# Sulfur vacancies and their outward shift of the neighbours, defect formation energy and gap between filled and empty levels

The table lists the outward shift of the neighbours, defect formation energy and gap between filled and empty levels of 11 sulfur vacancies, calculated with PBEsol in VASP.

\begin{tabular}{lrrrrr}
\hline
crystal & crystal structure & defect & mean outward shift of neighbours (Å) & defect formation energy (eV) & gap between filled and empty levels (eV) \\
\hline
ZnCu2GeS4 & I-42m & S vacancy, cell of 31 atoms & 0.3 & 2.1 & 0.51 \\
Pb3SeS2 & P-3m1 & S vacancy (site 2 of 2), cell of 35 atoms & -0.1 & 2.1 & 0.13 \\
Zn4CdS5 & R3m & S vacancy (site 2 of 5), cell of 29 atoms & -0.2 & 3.8 & 1.59 \\
Cd2SeS & P3m1 & S vacancy (site 3 of 3), cell of 35 atoms & -0.4 & 2.7 & 0.87 \\
CdZnS2 & P-4m2 & S vacancy, cell of 31 atoms & -0.1 & 2.7 & 1.71 \\
NaS & P-62m & S vacancy (site 2 of 2), cell of 35 atoms & -0.2 & 0.6 & 1.08 \\
Cd5Te2SeS2 & R3m & S vacancy (site 1 of 2), cell of 29 atoms & -0.2 & 2.7 & 0.28 \\
CsLuS2 & P6\_3/mmc & S vacancy, cell of 31 atoms & 0.1 & 4.7 & 0.00 \\
PbSnS2 & C2/m & S vacancy (next to 4 Pb and 2 Sn), cell of 31 atoms & -0.1 & 2.0 & 0.07 \\
ZnCd3S4 & P-43m & S vacancy, cell of 31 atoms & -0.3 & 2.5 & 1.88 \\
Sn4Se3S5 & Cm & S vacancy (site 1 of 4), cell of 23 atoms & 0.1 & 1.5 & 0.00 \\
\hline
\end{tabular}

The defect formation energy ranges from 0.6 eV for the S vacancy in NaS to 4.7 eV for the S vacancy in CsLuS2. No clear relation between defect formation energy and outward shift of the neighbours is apparent in this table.